# Calculated mean nearest-neighbour distance, formation energy, density and shear modulus for crystals that contain silicon

Below are the mean nearest-neighbour distance, formation energy, density and shear modulus of 13 crystals that contain silicon. Each value comes from a PET-OMat-S calculation carried out in UPET.

\begin{tabular}{lrrrrr}
\hline
crystal & structure & mean nearest-neighbour distance (Å) & formation energy (eV/atom) & density (g/cm³) & shear modulus (GPa) \\
\hline
TaNbMoSi6 & P222\_1 & 2.562 & -0.4839 & 6.9 & 134 \\
ZrNb2IrSi4 & Pm & 2.520 & -0.5490 & 7.7 & 64 \\
CaSi6 & Cmcm & 2.489 & -0.0535 & 2.6 & 41 \\
SiGe3 & P-4m2 & 2.448 & 0.0170 & 4.5 & 48 \\
Si5Ge10Sn & Imm2 & 2.445 & 0.0447 & 4.4 & 45 \\
Si14SnPb & P-42m & 2.416 & 0.1298 & 3.4 & 47 \\
NiPtSiGe & P2\_1/m & 2.390 & -0.4737 & 10.0 & 57 \\
NiPdSi2 & Pmm2 & 2.384 & -0.4340 & 7.1 & 53 \\
Ni3PdSi2 & P-3m1 & 2.382 & -0.5010 & 7.9 & 61 \\
Ni2Pt4Si3 & Amm2 & 2.372 & -0.6294 & 13.3 & 54 \\
CoRu2Si6 & Immm & 2.330 & -0.3817 & 5.6 & 60 \\
Si8PbC & R3m & 2.259 & 0.3610 & 3.7 & 26 \\
TaSi4C5 & Cm & 1.921 & -0.1061 & 5.2 & 115 \\
\hline
\end{tabular}

The formation energy and the shear modulus largely run against each other: a higher formation energy usually comes with a lower shear modulus. Not every pair fits, however. Compared with Ni2Pt4Si3, TaSi4C5 has the higher formation energy, -0.1061 eV/atom against -0.6294 eV/atom, and still its shear modulus of 115 GPa is higher than the 54 GPa of Ni2Pt4Si3. Among these crystals, Si8PbC has the lowest shear modulus, 26 GPa, and TaNbMoSi6 the highest, 134 GPa.